Crystals of space group P-6m2 that contain sulfur, computed density, elastic constant C33, elastic constant C12 and elastic constant C11

This table covers 6 crystals of space group P-6m2 that contain sulfur. The columns give density, elastic constant C33, elastic constant C12 and elastic constant C11, calculated with LDA in SIESTA.

```
crystal  density (g/cm³)  C33 (GPa)  C12 (GPa)  C11 (GPa)
HfMoS4             6.056       63.4         76      186.3
ZrWS4              5.988       66.4         84      178.9
TaMoS4             6.380       76.8         68      228.0
TaWS4              7.760       79.8         69      239.2
TiMoS4             4.390       68.3         67      204.3
Al2SeS             3.024       39.1         28      105.7
```

Sorted by elastic constant C11, the crystals show a mostly rising density. A crystal with a higher elastic constant C11 usually has a higher density. TiMoS4 does not follow this. Its elastic constant C11 is higher than that of HfMoS4, 204.3 GPa against 186.3 GPa. Yet its density is lower: 4.390 g/cm³ against 6.056 g/cm³. LDA usually gives volumes slightly smaller than measured. Densities are therefore slightly too high.